I run TPSS calculations in VASP 6.6.1 for 10 crystals that contain antimony, and the table shows the resulting minimum direct gaps. The geometries are those relaxed with PBE+D3(BJ), a separate step with another method. I include the mean atomic mass for comparison, but it comes straight from the formula, not from the calculations.

<table>
<tr><th>crystal</th><th>minimum direct gap (eV)</th><th>mean atomic mass (u)</th></tr>
<tr><td>Sb2Te3 (Pnma)</td><td>0.47</td><td>125.26</td></tr>
<tr><td>BiSb3Te2Se4 (Pm)</td><td>0.32</td><td>114.53</td></tr>
<tr><td>BiSbTeSe2 (R3m)</td><td>0.41</td><td>123.26</td></tr>
<tr><td>InSbS3 (C2/m)</td><td>1.33</td><td>66.55</td></tr>
<tr><td>InBi2SbS6 (Cm)</td><td>0.97</td><td>84.69</td></tr>
<tr><td>BiSbS3 (C2/m)</td><td>0.64</td><td>85.38</td></tr>
<tr><td>BiSbTeSe2 (R-3m)</td><td>0.38</td><td>123.26</td></tr>
<tr><td>SbSI (P2_1/m)</td><td>1.59</td><td>93.57</td></tr>
<tr><td>InSbSe3 (R3m)</td><td>0.53</td><td>94.70</td></tr>
<tr><td>InSbS3 (R3m)</td><td>0.85</td><td>66.55</td></tr>
</table>

- BiSb3Te2Se4 has the smallest minimum direct gap, 0.32 eV, and SbSI the largest, 1.59 eV.
- As a rule, though not a strict one, a crystal with a higher mean atomic mass has a smaller minimum direct gap.
- Compare Sb2Te3 with BiSb3Te2Se4. The mean atomic mass is 125.26 u for Sb2Te3 and 114.53 u for BiSb3Te2Se4. The minimum direct gap is 0.47 eV and 0.32 eV. So Sb2Te3 has the higher mean atomic mass and yet the larger minimum direct gap.
- Of the crystals in the table, 5 contain sulfur. Their mean minimum direct gap is 1.08 eV, against 0.42 eV for the others.